### Table of density of states near the Fermi level and work function for films with (11-20) faces

Using the unnamed code and r2SCAN+SOC, we calculated the density of states near the Fermi level and work function for 11 films with (11-20) faces, and the table shows the results. For the geometry, an earlier relaxation with r2SCAN was used.

```json
[
  {"crystal": "Ta2N(11-20)", "crystal structure": "P-31m", "film": "10.5 Å", "DOS within 0.2 eV of the Fermi level (states/eV per atom)": 0.546, "work function (eV)": 3.918},
  {"crystal": "BaHfAs2(11-20)", "crystal structure": "R-3m", "film": "6.0 Å", "DOS within 0.2 eV of the Fermi level (states/eV per atom)": 0.526, "work function (eV)": 3.360},
  {"crystal": "ZrTa2C3(11-20)", "crystal structure": "P-3m1", "film": "9.6 Å", "DOS within 0.2 eV of the Fermi level (states/eV per atom)": 0.341, "work function (eV)": 3.632},
  {"crystal": "NbN(11-20)", "crystal structure": "WC type", "film": "7.3 Å", "DOS within 0.2 eV of the Fermi level (states/eV per atom)": 0.523, "work function (eV)": 4.108},
  {"crystal": "LaAlSi2(11-20)", "crystal structure": "P-3m1", "film": "8.3 Å", "DOS within 0.2 eV of the Fermi level (states/eV per atom)": 0.369, "work function (eV)": 3.471},
  {"crystal": "TaNbC2(11-20)", "crystal structure": "R-3m", "film": "4.7 Å", "DOS within 0.2 eV of the Fermi level (states/eV per atom)": 0.493, "work function (eV)": 4.085},
  {"crystal": "Nb2SbC(11-20)", "crystal structure": "P6_3/mmc", "film": "5.0 Å", "DOS within 0.2 eV of the Fermi level (states/eV per atom)": 0.686, "work function (eV)": 4.067},
  {"crystal": "RuMo(11-20)", "crystal structure": "WC type", "film": "8.2 Å", "DOS within 0.2 eV of the Fermi level (states/eV per atom)": 0.895, "work function (eV)": 4.158},
  {"crystal": "TiSe(11-20)", "crystal structure": "NiAs type", "film": "8.4 Å", "DOS within 0.2 eV of the Fermi level (states/eV per atom)": 0.772, "work function (eV)": 3.814},
  {"crystal": "V2Ru3Ge2(11-20)", "crystal structure": "R3m", "film": "8.3 Å", "DOS within 0.2 eV of the Fermi level (states/eV per atom)": 0.553, "work function (eV)": 4.528},
  {"crystal": "ScTe(11-20)", "crystal structure": "NiAs type", "film": "6.1 Å", "DOS within 0.2 eV of the Fermi level (states/eV per atom)": 0.699, "work function (eV)": 3.311}
]
```

Whatever the density of states near the Fermi level, the work function seems to go its own way in this table. On average, the density of states near the Fermi level is 0.460 states/eV per atom for the 3 crystals that contain tantalum and 0.628 states/eV per atom for the others. No crystal in the table exceeds the density of states near the Fermi level of RuMo(11-20), at 0.895 states/eV per atom, and none falls below that of ZrTa2C3(11-20), at 0.341 states/eV per atom.